**Calculated lattice parameter a, shear modulus and bulk modulus for crystals of space group P31m**

Calculated values of the lattice parameter a, shear modulus and bulk modulus for 18 crystals of space group P31m are collected in the table. The calculations used SevenNet-0 in SevenNet.

| crystal | a (Å) | shear modulus (GPa) | bulk modulus (GPa) |
|---|---|---|---|
| Cd6Te3SeS2 | 7.750 | 10 | 37.5 |
| In6SbAs2P3 | 7.497 | 18 | 45.4 |
| Mg3ZnCd2Se3S3 | 7.193 | 18 | 49.1 |
| Al3In3Sb2As3P | 7.449 | 19 | 53.0 |
| Al3In3SbAs3P2 | 7.279 | 23 | 58.2 |
| Al3GaB2As6 | 6.590 | 32 | 73.7 |
| Al3GaIn2P6 | 6.919 | 32 | 75.2 |
| GaIn5As2N4 | 6.524 | 24 | 80.5 |
| MgZn3Cd2O6 | 5.902 | 32 | 114.3 |
| Mg2Zn3CdO6 | 5.814 | 38 | 119.1 |
| LuY2Bi3O9 | 6.501 | 31 | 119.4 |
| Lu2YBi3O9 | 6.459 | 20 | 129.5 |
| Si5GeSn3C9 | 5.713 | 96 | 184.2 |
| WMoSiC | 5.114 | 67 | 245.1 |
| HfWN | 5.316 | 71 | 260.3 |
| W5MoSi3C3 | 5.086 | 74 | 264.0 |
| Ta4CN | 5.360 | 76 | 278.1 |
| TaNb5C3N3 | 5.369 | 97 | 286.8 |

In most cases, a crystal with a higher bulk modulus has a smaller lattice parameter a. TaNb5C3N3 goes against this tendency. Its bulk modulus is higher than that of WMoSiC (286.8 GPa against 245.1 GPa), yet its lattice parameter a, 5.369 Å, is larger than the 5.114 Å of WMoSiC. For the 5 crystals that contain carbon, the bulk modulus averages 251.6 GPa. The other crystals average 93.5 GPa.